Band gap, mean nearest-neighbour distance and energy above the bulk of single layers

We collect here the band gap, mean nearest-neighbour distance and energy above the bulk of 15 single layers. r2SCAN+D4 calculations in VASP 6.6.1 provide every value.

| crystal | band gap (eV) | mean nearest-neighbour distance (Å) | energy above the bulk (J/m²) |
|---|---|---|---|
| Bi2Te3 | 1.3 | 3.10 | 0.25 |
| Bi3Se4 | 0.0 | 2.90 | 0.23 |
| Bi2Sb2Te3Se3 | 0.9 | 2.90 | 0.25 |
| Sb2Se3 | 0.8 | 2.83 | 0.26 |
| AlSb | 0.0 | 2.78 | 0.35 |
| InSbSe3 | 1.0 | 2.76 | 0.25 |
| Sb2S3 | 0.9 | 2.70 | 0.24 |
| CdCl2 | 4.7 | 2.65 | 0.16 |
| Tl2O | 1.2 | 2.54 | 0.28 |
| As | 1.9 | 2.48 | 0.28 |
| AlSe | 1.9 | 2.45 | 0.18 |
| GaSe | 2.5 | 2.45 | 0.23 |
| GaInS2 | 2.4 | 2.43 | 0.23 |
| ZnIn2S4 | 0.0 | 2.41 | 0.49 |
| BeCl2 | 6.6 | 2.26 | 0.17 |

At the top of the range in energy above the bulk stands ZnIn2S4 with 0.49 J/m². At the bottom stands CdCl2 with 0.16 J/m². As a rule, the crystals with the higher energy above the bulk show the smaller band gap. Compare As with Bi3Se4: the energy above the bulk of As, 0.28 J/m², exceeds that of Bi3Se4, 0.23 J/m², yet the band gap of As, 1.9 eV, is larger than the 0.0 eV of Bi3Se4. The 3 crystals that contain indium have a mean energy above the bulk of 0.32 J/m², the others one of 0.24 J/m².